## Density, mean nearest-neighbour distance and formation energy for a set of crystals of space group P3m1

The following values of density, mean nearest-neighbour distance and formation energy were calculated for 16 crystals of space group P3m1 with SevenNet-0, using SevenNet. The mean atomic mass in the table is taken from the chemical formula, not from the calculations.

```
crystal        density (g/cm³)  mean atomic mass (u)  mean nearest-neighbour distance (Å)  formation energy (eV/atom)
Al3Ga5Sb4AsN3            5.062                  64.6                               2.2523                       -0.06
Ga3P2N                   4.356                  47.5                               2.1827                       -0.22
LiGaO2                   4.046                  27.2                               1.8569                       -1.88
HfNb2V3N6                8.441                  50.1                               2.1142                       -1.07
ZnCdSe2                  5.218                  83.9                               2.5380                       -0.65
TaFe8W3                 13.208                  98.3                               2.4603                       -0.18
Si3Ge4Pb                 4.895                  72.7                               2.4738                        0.10
Cd3TeS2                  4.989                  88.2                               2.6155                       -0.56
ZnHg2Te3                 6.858                 141.6                               2.7774                       -0.28
NiPdTeSe                 8.183                  92.9                               2.5844                       -0.24
Zn2BeSe2S                4.439                  55.0                               2.3403                       -0.71
TaNbC                   11.158                  95.3                               2.1943                       -0.59
Nb2Cu3Ag                 8.653                  80.7                               2.6992                        0.22
Nb2Cr2SiC3               6.535                  44.2                               2.1545                       -0.29
GaInN2                   6.364                  53.1                               2.0176                       -0.16
MgZn2Cd3Se2S4            4.332                  64.9                               2.4754                       -0.77
```

Where the mean nearest-neighbour distance is larger, the mean atomic mass is usually higher as well. Nb2Cu3Ag and TaFe8W3 run against this tendency: Nb2Cu3Ag has the larger mean nearest-neighbour distance (2.6992 Å against 2.4603 Å), yet its mean atomic mass is lower (80.7 u against 98.3 u). ZnHg2Te3 shows the largest mean nearest-neighbour distance, 2.7774 Å, while LiGaO2 shows the smallest mean nearest-neighbour distance, 1.8569 Å.